Table of crystals that contain lead with volume per atom, density and formation energy

Below are volume per atom, density and formation energy for 9 crystals that contain lead. All numbers come from our own r2SCAN calculations in VASP 6.6.1.

```
crystal       structure  volume per atom (Å³)  density (g/cm³)  formation energy (eV/atom)
Cs4Cd3PbBr12      Im-3m                  35.9            4.713                     -1.5894
Si7Pb9               Cm                  31.1            6.873                      0.3843
Mg5PbSe4S2           Cm                  26.7            3.667                     -1.3230
FeGePb           P4/mbm                  19.0            9.798                      0.3033
Si4Ge3Pb2C3          Cm                  18.7            5.763                      0.4246
Ba3Pb2O7         I4/mmm                  17.1            7.611                     -2.1531
PbO2             rutile                  14.2            9.335                     -1.0009
Hf2SnPb3O9       P4/mmm                  13.8            9.922                     -2.4172
Pb2P2O7           Fd-3m                  11.2            7.899                     -1.2009
```

We see a general tendency for a larger volume per atom to go with a lower density. Not every pair follows the pattern. For FeGePb and Ba3Pb2O7, the volumes per atom are 19.0 Å³ and 17.1 Å³, so FeGePb has the larger volume per atom, yet the densities are 9.798 g/cm³ and 7.611 g/cm³, and the density of FeGePb is the higher one.

FeGePb is the denser of the two although it has the larger volume per atom. Its atoms are heavier on average, 112 u against 78 u for Ba3Pb2O7, and since density is the mean atomic mass over the volume per atom, that accounts for it. The volume per atom spans from 11.2 Å³ for Pb2P2O7 to 35.9 Å³ for Cs4Cd3PbBr12. The volume per atom hardly separates FeGePb (19.0 Å³) from Si4Ge3Pb2C3 (18.7 Å³). The density does, with 9.798 g/cm³ against 5.763 g/cm³.